The values in the following table, the density and formation energy of 12 crystals that contain zinc, were obtained from rev-vdW-DF2 calculations in VASP.

```
crystal	density (g/cm³)	formation energy (eV/atom)
ZnCuO2 (Pmma)	5.332	-0.834
Zn3Cu2Cl2O4 (I4/mmm)	5.663	-0.800
Zn2SeS (P3m1)	4.217	-0.543
ZnGeTeSe (P-6m2)	4.707	-0.050
ZnSnTe2 (P4mm)	5.934	-0.037
ZnGe2SnTe5 (P3m1)	6.411	-0.129
ZnHgSe2 (R3m)	6.657	-0.379
ZnSnS2 (Pm)	4.157	-0.573
Zn2CdPbO4 (P4mm)	6.959	-1.043
ZnPb2Se3 (I4/mmm)	7.476	-0.459
Zn5Ge3O8 (Cm)	5.461	-1.291
Zn3GeO4 (R3m)	5.494	-1.402
```

Knowing the formation energy of one of these crystals tells us little about its density. Among the crystals, 5 contain oxygen. Their formation energy averages -1.074 eV/atom, while that of the others averages -0.310 eV/atom.